# Longitudinal speed of sound, Poisson's ratio and formation energy of crystals that contain yttrium

For this exercise I calculated the longitudinal speed of sound, Poisson's ratio and formation energy of 9 crystals that contain yttrium with PET-OMAD-S, running UPET 0.3.1, and collected the results in the table below.

| crystal | structure | longitudinal speed of sound (km/s) | Poisson's ratio | formation energy (eV/atom) |
|---|---|---|---|---|
| YSc5N6 | P-3m1 | 9.2 | 0.184 | −2.0366 |
| YSc2AlN4 | Pmmm | 8.8 | 0.219 | −1.7331 |
| Y2Sc6AlInN10 | P1 | 8.2 | 0.223 | −1.6786 |
| YAlGa2N4 | P2/m | 7.2 | 0.275 | −0.7483 |
| YScIn2N4 | Pm | 6.6 | 0.269 | −0.8879 |
| Y2AlGa3N6 | Cm | 6.6 | 0.327 | −0.9903 |
| YScCu2 | Heusler | 4.5 | 0.337 | −0.2279 |
| LuYIn6 | P4/mmm | 3.4 | 0.320 | −0.4277 |
| Li2YSbTe3Se | Pm | 3.3 | 0.264 | −0.9564 |

A higher formation energy tends to come with a higher Poisson's ratio here, although the pattern is not strict. Compare YAlGa2N4 with Y2AlGa3N6: with formation energy values of −0.7483 eV/atom and −0.9903 eV/atom, the formation energy of YAlGa2N4 is higher. Its Poisson's ratio, however, is lower, at 0.275 against 0.327. Averaged over the 6 crystals that contain nitrogen, the formation energy is −1.3458 eV/atom, against −0.5373 eV/atom for the rest. The formation energy ranges from −2.0366 eV/atom for YSc5N6 up to −0.2279 eV/atom for YScCu2.